**Crystals of space group P4mm that contain platinum: minimum optical phonon frequency, density and Young's modulus**

Listed below are the minimum optical phonon frequency, density and Young's modulus of 6 crystals of space group P4mm that contain platinum, as calculated with MACE-MPA-0 in MACE 0.3.16.

\begin{tabular}{lrrr}
\hline
crystal & min. optical phonon at Γ (cm⁻¹) & density (g/cm³) & Young's modulus (GPa) \\
\hline
Ti2ZnPt & 120.6 & 9.5 & 136.18 \\
Zr2ZnPt & 91.2 & 9.8 & 105.66 \\
Fe2NiPt & 42.3 & 11.8 & 234.86 \\
Hf2ZnPt & 85.0 & 14.1 & 136.75 \\
Co2Ni2Pt3Ru & 57.6 & 14.5 & 266.92 \\
TiPdPt2 & 62.1 & 14.6 & 162.48 \\
\hline
\end{tabular}

A higher minimum optical phonon frequency usually comes with a lower Young's modulus in this table, with some exceptions. Against this tendency, Ti2ZnPt has a higher minimum optical phonon frequency than Zr2ZnPt (120.6 cm⁻¹ against 91.2 cm⁻¹) but a higher Young's modulus (136.18 GPa against 105.66 GPa).